**Band gap, volume per atom and density of crystals of three elements**

For 11 crystals of three elements, the band gap, volume per atom and density below were calculated with r2SCAN+D4+SOC in the unnamed plane-wave code. Mean atomic mass comes from the formula, not from the calculations.

\begin{tabular}{lrrrr}
\hline
crystal & band gap (eV) & volume per atom (Å³) & mean atomic mass (u) & density (g/cm³) \\
\hline
BiAsTe3 (C2/m) & 0.00 & 32.3 & 133.3 & 6.845 \\
SbAsTe3 (C2/m) & 0.00 & 31.0 & 115.9 & 6.200 \\
Sb2TeSe2 (R3m) & 0.24 & 29.1 & 105.8 & 6.028 \\
Zn2BiBr (R3m) & 0.00 & 30.3 & 104.9 & 5.749 \\
Zn2AsBr (R3m) & 0.00 & 25.0 & 71.4 & 4.739 \\
Zn2PBr (P3m1) & 0.24 & 23.5 & 60.4 & 4.268 \\
LuHO2 (Pmn2\_1) & 4.80 & 10.8 & 52.0 & 8.015 \\
Zn2PCl (P3m1) & 0.00 & 22.1 & 49.3 & 3.707 \\
CdH6C2 (P2\_1/c) & 4.13 & 10.1 & 15.8 & 2.594 \\
AlHO2 (Pmn2\_1) & 6.96 & 7.0 & 15.0 & 3.562 \\
H9C14I (Pnma) & 2.75 & 11.2 & 12.7 & 1.877 \\
\hline
\end{tabular}

The density ranges from 1.877 g/cm³ for H9C14I to 8.015 g/cm³ for LuHO2. Density and mean atomic mass mostly rise together here. Compare LuHO2 and Sb2TeSe2: the density is 8.015 g/cm³ against 6.028 g/cm³, the mean atomic mass 52.0 u against 105.8 u, so LuHO2 combines a higher density with a mean atomic mass that is lower. The volume per atom of Sb2TeSe2, 29.1 Å³, exceeds that of LuHO2, 10.8 Å³, by enough to outweigh the heavier atoms of Sb2TeSe2. This is why Sb2TeSe2 is the less dense of the two.